**Density and volume per atom in crystals that contain titanium from calculations**

For 13 crystals that contain titanium, the density and volume per atom were calculated with PBE. The calculations were done in CP2K 2026.2. The table shows the results. The mean atomic mass depends only on the chemical formula. It is therefore not a calculated property. The calculations say nothing about whether a crystal can be made. Some of the crystals in this list are only on paper.

```
crystal,structure,density (g/cm³),mean atomic mass (u),volume per atom (Å³)
TiSi2,Fddd,4.04,34.7,14.24
Zr3TiO8,Amm2,5.54,37.5,11.23
Ti2Ni2PtSi,P2_1/m,8.59,72.7,14.06
TiAl2W,P4/mmm,7.52,71.4,15.77
BaSrTi2O6,Cm,5.31,41.7,13.03
ZrTi3Se8,C222,4.95,72.2,24.23
TiTaSi2,Pmmm,7.78,71.2,15.21
Ti2GaC,P6_3/mmc,5.34,44.4,13.79
TiZnBi2,P3m1,6.94,132.8,31.78
TiSnSe4,Imma,5.10,80.4,26.18
Ti2CoNi3Si6,Amm2,4.92,41.6,14.03
Ti3In,P6_3/mmc,5.88,64.6,18.24
TiSnO3,cubic perovskite,5.76,42.9,12.37
```

The volume per atom ranges from 11.23 Å³ for Zr3TiO8 to 31.78 Å³ for TiZnBi2. When the volume per atom is larger, the mean atomic mass is usually higher too. One exception can be seen when TiSi2 is compared with TiSnO3. TiSi2 has the larger volume per atom, 14.24 Å³ against 12.37 Å³. But its mean atomic mass is lower, 34.7 u against 42.9 u. Of the crystals in the table, 3 contain oxygen. Their mean volume per atom is 12.21 Å³. The mean volume per atom of all others is 18.75 Å³.